Table of films that contain tellurium with minimum direct gap and electron affinity

We tabulate the minimum direct gap and electron affinity for 16 films that contain tellurium. Every entry was calculated. The method is LAK, and the program is VASP. Before these calculations, the structures had been relaxed with PBEsol.

```json
[
  {"crystal": "Ge2BiSbTe5(010)", "crystal structure": "Cm", "film": "6.1 Å", "minimum direct gap (eV)": 0.6, "electron affinity (eV)": 3.682},
  {"crystal": "GeSnTe2(010)", "crystal structure": "Cm", "film": "4.3 Å", "minimum direct gap (eV)": 0.7, "electron affinity (eV)": 3.746},
  {"crystal": "CdHgTeS(11-20)", "crystal structure": "–", "film": "9 Å, S at the surface", "minimum direct gap (eV)": 0.9, "electron affinity (eV)": 4.719},
  {"crystal": "CdHgTeSe(11-20)", "crystal structure": "–", "film": "9 Å, Se at the surface", "minimum direct gap (eV)": 1.1, "electron affinity (eV)": 4.472},
  {"crystal": "RbHfAgTe3(001)", "crystal structure": "P2_1/m", "film": "10.0 Å", "minimum direct gap (eV)": 1.1, "electron affinity (eV)": 4.025},
  {"crystal": "Cd2Hg3Te4Se(100)", "crystal structure": "Imm2", "film": "6.8 Å", "minimum direct gap (eV)": 1.3, "electron affinity (eV)": 3.934},
  {"crystal": "In2TeS(100)", "crystal structure": "Pmn2_1", "film": "8.4 Å", "minimum direct gap (eV)": 1.4, "electron affinity (eV)": 4.352},
  {"crystal": "Pb3Te2Se(110)", "crystal structure": "I4/mmm", "film": "12.7 Å", "minimum direct gap (eV)": 1.4, "electron affinity (eV)": 3.220},
  {"crystal": "Pb2TeSe(11-20)", "crystal structure": "R-3m", "film": "4.4 Å", "minimum direct gap (eV)": 1.6, "electron affinity (eV)": 3.290},
  {"crystal": "Cd5Te2SeS2(11-20)", "crystal structure": "R3m", "film": "8.7 Å", "minimum direct gap (eV)": 1.9, "electron affinity (eV)": 3.877},
  {"crystal": "Zn5TeSeS3(100)", "crystal structure": "Imm2", "film": "5.9 Å", "minimum direct gap (eV)": 2.0, "electron affinity (eV)": 3.440},
  {"crystal": "CdPbTeSe(11-20)", "crystal structure": "P3m1", "film": "9.2 Å", "minimum direct gap (eV)": 2.0, "electron affinity (eV)": 3.240},
  {"crystal": "BeTe(110)", "crystal structure": "zinc blende", "film": "6.0 Å", "minimum direct gap (eV)": 2.4, "electron affinity (eV)": 3.880},
  {"crystal": "CaMgTe2(11-20)", "crystal structure": "P3m1", "film": "9.5 Å", "minimum direct gap (eV)": 3.1, "electron affinity (eV)": 2.641},
  {"crystal": "MgTe(10-10)", "crystal structure": "wurtzite", "film": "15.8 Å", "minimum direct gap (eV)": 3.2, "electron affinity (eV)": 2.883},
  {"crystal": "Mg2TeS(11-20)", "crystal structure": "–", "film": "9 Å, S at the surface", "minimum direct gap (eV)": 3.5, "electron affinity (eV)": 2.848}
]
```

Crystals with a larger minimum direct gap mostly have a smaller electron affinity. This is a tendency, not a strict rule. An exception: In2TeS(100) has a minimum direct gap of 1.4 eV, above the 0.6 eV of Ge2BiSbTe5(010). Its electron affinity, 4.352 eV, is larger than the 3.682 eV of Ge2BiSbTe5(010). BeTe(110) and Pb3Te2Se(110) are also an exception. BeTe(110) has the larger minimum direct gap, with 2.4 eV against 1.4 eV. Yet its electron affinity is larger, with 3.880 eV against 3.220 eV.